In this example we computed the distance to the site's neighbours and change in volume per atom of 14 point defects in crystals that contain arsenic. Every calculation used PBE and was run in GPAW 26.7.0.

| crystal | crystal structure | defect | mean distance to neighbours (Å) | change in volume (%) |
|---|---|---|---|---|
| Ga3Sb2As | P3m1 | 12.5% Ge | 2.485 | −1.90 |
| CsCu4As3 | P4/mmm | Sn-doped, cell of 32 atoms | 2.732 | 2.08 |
| AlGa7As5P3 | Pm | 14.3% Si | 2.430 | 0.05 |
| La6GaAs | P4/mmm | Ge-doped, cell of 32 atoms | 3.458 | 0.35 |
| Al3AsP2 | Cm | 12.5% S | 2.466 | −0.43 |
| GaInAs2 | R3m | Sn-doped, +0.8% biaxial strain in the (0001) plane, cell of 28 atoms | 2.715 | 0.95 |
| In4AsP3 | Amm2 | S-doped, cell of 32 atoms | 2.660 | 0.43 |
| CaGa2As2 | R-3m | Ge-doped, cell of 35 atoms | 2.584 | 0.86 |
| Ga2SbAs | Pmm2 | Ge-doped, cell of 24 atoms | 2.490 | −0.27 |
| GaAs | zinc blende | Zn-doped, cell of 32 atoms | 2.465 | −0.35 |
| GaInSbAs | Pmm2 | 12.5% Ge | 2.637 | 0.74 |
| BAs | zinc blende | C-doped, cell of 54 atoms | 2.089 | −0.31 |
| AlGaSbAs | Pmm2 | Te-doped, −3% biaxial strain in the (001) plane, cell of 32 atoms | 2.725 | 0.83 |
| AlGa2As3 | Pm | Te-doped, cell of 24 atoms | 2.724 | 3.62 |

As a rule, a larger change in volume per atom went along with a larger distance to the site's neighbours in this table. The rule was a tendency, and it had exceptions. The trend breaks for Sn-doped GaInAs2 and Ge-doped La6GaAs. Although the change in volume per atom of Sn-doped GaInAs2 is larger (0.95 %, compared with 0.35 % for Ge-doped La6GaAs), the distance to the site's neighbours of Sn-doped GaInAs2 is smaller (2.715 Å, compared with 3.458 Å). A second case that broke the pattern involved AlGa7As5P3 with 14.3% Si and Ga3Sb2As with 12.5% Ge. For AlGa7As5P3 with 14.3% Si we obtained a change in volume per atom of 0.05 % and a distance to the site's neighbours of 2.430 Å, and for Ga3Sb2As with 12.5% Ge a change in volume per atom of −1.90 % and a distance to the site's neighbours of 2.485 Å. So AlGa7As5P3 with 14.3% Si had the larger change in volume per atom, but its distance to the site's neighbours was smaller. Of all the crystals, Ge-doped La6GaAs had the largest distance to the site's neighbours (3.458 Å), while C-doped BAs had the smallest (2.089 Å).